Table of static permittivity and band gap for crystals that contain selenium

Listed are 18 crystals that contain selenium and their static permittivity and band gap. The calculations used PBEsol and were carried out in Quantum ESPRESSO 7.5. The mean atomic mass is not a calculated result. It follows from the chemical formula.

<table>
<tr><th>crystal</th><th>structure</th><th>static relative permittivity</th><th>band gap (eV)</th><th>mean atomic mass (u)</th></tr>
<tr><td>Na2Se</td><td>antifluorite</td><td>7.19</td><td>1.99</td><td>41.65</td></tr>
<tr><td>Na3CaYSe4</td><td>P-43m</td><td>7.62</td><td>2.47</td><td>57.09</td></tr>
<tr><td>Be4Se3S</td><td>P-43m</td><td>7.69</td><td>2.38</td><td>38.13</td></tr>
<tr><td>Mg4Te2SeS</td><td>P-42m</td><td>7.73</td><td>1.69</td><td>57.93</td></tr>
<tr><td>Mg3ZnCd2Se3S3</td><td>P31m</td><td>8.57</td><td>1.53</td><td>58.02</td></tr>
<tr><td>KNaSe</td><td>Pnma</td><td>8.68</td><td>2.07</td><td>47.02</td></tr>
<tr><td>RbAuSe</td><td>Cmcm</td><td>8.75</td><td>1.67</td><td>120.47</td></tr>
<tr><td>Mg2ZnCdSe4</td><td>Pm</td><td>9.12</td><td>1.32</td><td>67.79</td></tr>
<tr><td>Zn3SeS2</td><td>P6_3mc</td><td>9.27</td><td>1.56</td><td>56.54</td></tr>
<tr><td>MgZn5Se6</td><td>Pmm2</td><td>9.76</td><td>1.40</td><td>68.75</td></tr>
<tr><td>BeCdSeS</td><td>Pmm2</td><td>9.80</td><td>1.48</td><td>58.11</td></tr>
<tr><td>NaLiSe</td><td>P4/nmm</td><td>10.07</td><td>2.40</td><td>36.30</td></tr>
<tr><td>SiSe2</td><td>P3_121</td><td>11.44</td><td>1.43</td><td>62.01</td></tr>
<tr><td>Sr2TeSe</td><td>P4/mmm</td><td>13.22</td><td>1.70</td><td>95.45</td></tr>
<tr><td>KAu3Se2</td><td>P-3m1</td><td>13.74</td><td>0.82</td><td>131.32</td></tr>
<tr><td>La2HSeSF</td><td>P3m1</td><td>16.53</td><td>1.71</td><td>68.14</td></tr>
<tr><td>LaSeF</td><td>P6_3/mmc</td><td>18.74</td><td>1.57</td><td>78.96</td></tr>
<tr><td>VTl3Se4</td><td>I-43m</td><td>23.75</td><td>1.51</td><td>122.50</td></tr>
</table>

The static permittivity is highest for VTl3Se4, at 23.75, and lowest for Na2Se, at 7.19. There is a broad trend in the table. A higher static permittivity tends to go with a higher mean atomic mass, though not in every case. Not every crystal fits. NaLiSe has the higher static permittivity (10.07, against 8.57 for Mg3ZnCd2Se3S3) but the lower mean atomic mass (36.30 u, against 58.02 u). The static permittivity alone does not settle the mean atomic mass. KNaSe and RbAuSe are close in static permittivity (8.68, 8.75) yet differ clearly in mean atomic mass (47.02 u, 120.47 u).